Below are 10 crystals of space group R3m with their band gaps. The values come from calculations with LDA, run in VASP 6.6.1. The geometries used here were relaxed with another method, PBEsol. Note on the mean atomic mass: it is taken from the formula. It was not calculated.

```json
[
  {"crystal": "BaNb3O6", "band gap (eV)": 0.000, "mean atomic mass (u)": 51},
  {"crystal": "HfVSiC", "band gap (eV)": 0.000, "mean atomic mass (u)": 67},
  {"crystal": "Hg5Se2S3", "band gap (eV)": 0.000, "mean atomic mass (u)": 126},
  {"crystal": "GaIn3P4", "band gap (eV)": 0.405, "mean atomic mass (u)": 67},
  {"crystal": "Si7Ge", "band gap (eV)": 0.426, "mean atomic mass (u)": 34},
  {"crystal": "Cd5Se2S3", "band gap (eV)": 0.495, "mean atomic mass (u)": 82},
  {"crystal": "Ga3AlAs4", "band gap (eV)": 0.545, "mean atomic mass (u)": 67},
  {"crystal": "ZnCd3SeS3", "band gap (eV)": 0.900, "mean atomic mass (u)": 72},
  {"crystal": "Ga4InP5", "band gap (eV)": 1.012, "mean atomic mass (u)": 55},
  {"crystal": "Zn5Se2S3", "band gap (eV)": 1.317, "mean atomic mass (u)": 58}
]
```

Consider Zn5Se2S3 1.317 eV, Cd5Se2S3 0.495 eV, Hg5Se2S3 0.000 eV. One element goes down a group from each crystal to the next. The band gap falls every time. Knowing the band gap does not help to predict the mean atomic mass in this set. LDA tends to give band gaps below the measured ones.